Table of band gap and effective hole mass: crystals that contain strontium

For 6 crystals that contain strontium, the band gap and effective hole mass were calculated with PBE+D3(BJ), using VASP. The values are collected below. The crystal structures were relaxed beforehand with PBE, a different method from the one used for these values.

| crystal | band gap (eV) | hole mass (mₑ) |
|---|---|---|
| BaSr3Cl4F4 (I4mm) | 5.758 | 2.1 |
| BaSrCl2F2 (Imma) | 5.686 | 1.5 |
| Ba3SrCl4F4 (I4mm) | 5.502 | 1.8 |
| SrLi8MgB4O12 (P2/m) | 4.564 | 5.5 |
| BaSrLi8B4O12 (Cmmm) | 4.071 | 2.4 |
| K5Sr2P3 (Fmmm) | 0.439 | 0.6 |

The largest band gap in the set belongs to BaSr3Cl4F4 at 5.758 eV, the smallest to K5Sr2P3 at 0.439 eV. Knowing the effective hole mass of a crystal in this set says little about its band gap. With PBE+D3(BJ), calculated band gaps tend to come out smaller than measured values.